For each of 12 crystals that contain selenium, the table gives the shear modulus, Poisson's ratio and longitudinal speed of sound as calculated with SevenNet-0 in SevenNet 0.13.0.

| crystal | shear modulus (GPa) | Poisson's ratio | longitudinal speed of sound (km/s) |
|---|---|---|---|
| PtSnSeS3 (Ima2) | 13 | 0.280 | 2.79 |
| Pb2TeSe (P4/mmm) | 21 | 0.287 | 3.01 |
| Li2SeC2SN2 (P1) | 4 | 0.359 | 3.14 |
| Mg2SnSe3 (P-3m1) | 26 | 0.294 | 4.36 |
| CdSe (zinc blende) | 13 | 0.369 | 3.42 |
| Li2MgSnSe4 (Pc) | 10 | 0.327 | 3.30 |
| Ga2CuAgTe3Se (P1) | 13 | 0.366 | 3.30 |
| Mg3ZnCd2Se3S3 (P31m) | 18 | 0.339 | 4.37 |
| ZnCd3Se4 (P-43m) | 13 | 0.367 | 3.49 |
| Zn3Hg2Se5 (Imm2) | 16 | 0.354 | 3.35 |
| Co4Se5S3 (R3) | 47 | 0.311 | 5.15 |
| Ge2SeS (R-3m) | 32 | 0.262 | 4.53 |

In this set, Co4Se5S3 has the highest shear modulus and Li2SeC2SN2 the lowest shear modulus, with values of 47 GPa and 4 GPa. The shear modulus and the longitudinal speed of sound tend to move together in this set: crystals with a higher shear modulus usually have a higher longitudinal speed of sound. The tendency does not hold for Pb2TeSe and CdSe. With 21 GPa against 13 GPa, Pb2TeSe has the higher shear modulus, but its longitudinal speed of sound, 3.01 km/s, is lower than that of CdSe, 3.42 km/s. The same kind of exception appears when I compare PtSnSeS3 with Li2MgSnSe4. The shear modulus of PtSnSeS3 is 13 GPa and that of Li2MgSnSe4 is 10 GPa, so PtSnSeS3 has the higher shear modulus. Even so, the longitudinal speed of sound of PtSnSeS3 (2.79 km/s) is lower than that of Li2MgSnSe4 (3.30 km/s). These results say nothing about whether every crystal here can be made. Some are known only from calculations.